### Mean nearest-neighbour distance and maximum zone-centre phonon frequency without LO shift of crystals that contain lanthanum

The table lists the mean nearest-neighbour distance and maximum zone-centre phonon frequency without LO shift of 14 crystals that contain lanthanum. All values were calculated with PBE in the unnamed code.

\begin{tabular}{lrr}
\hline
crystal & mean nearest-neighbour distance (Å) & max. phonon at Γ, no LO shift (cm⁻¹) \\
\hline
La2ScAl3O9 (P-3m1) & 2.0246 & 799 \\
LaScAl2O6 (R32) & 1.9773 & 732 \\
SrLaAgTeO6 (F-43m) & 2.1747 & 641 \\
LaLuO3 (R-3c) & 2.2384 & 627 \\
La2YScO6 (Pm) & 2.1546 & 570 \\
La4N3F3 (P2/m) & 2.4399 & 537 \\
BaLaCu2O6 (P4/mmm) & 2.1179 & 502 \\
La2O3 (P-3m1) & 2.4444 & 426 \\
LaCu2Si2 (I4/mmm) & 2.5865 & 367 \\
La2Al2InSb (Imm2) & 2.8909 & 334 \\
CaLaCu4Ge4 (C2/m) & 2.6113 & 225 \\
LaZnSbSe (P4/nmm) & 2.8707 & 174 \\
La3Al (Cu3Au type) & 3.5245 & 142 \\
La3Pb (Cu3Au type) & 3.5995 & 102 \\
\hline
\end{tabular}

Where the mean nearest-neighbour distance was larger, the maximum zone-centre phonon frequency without LO shift was mostly lower. An example that did not follow was LaLuO3 against BaLaCu2O6. The mean nearest-neighbour distance was 2.2384 Å for LaLuO3 and 2.1179 Å for BaLaCu2O6, yet the maximum zone-centre phonon frequency without LO shift of LaLuO3 (627 cm⁻¹) was higher than that of BaLaCu2O6 (502 cm⁻¹). The 7 crystals that contain oxygen had a mean maximum zone-centre phonon frequency without LO shift of 614 cm⁻¹, the others one of 269 cm⁻¹.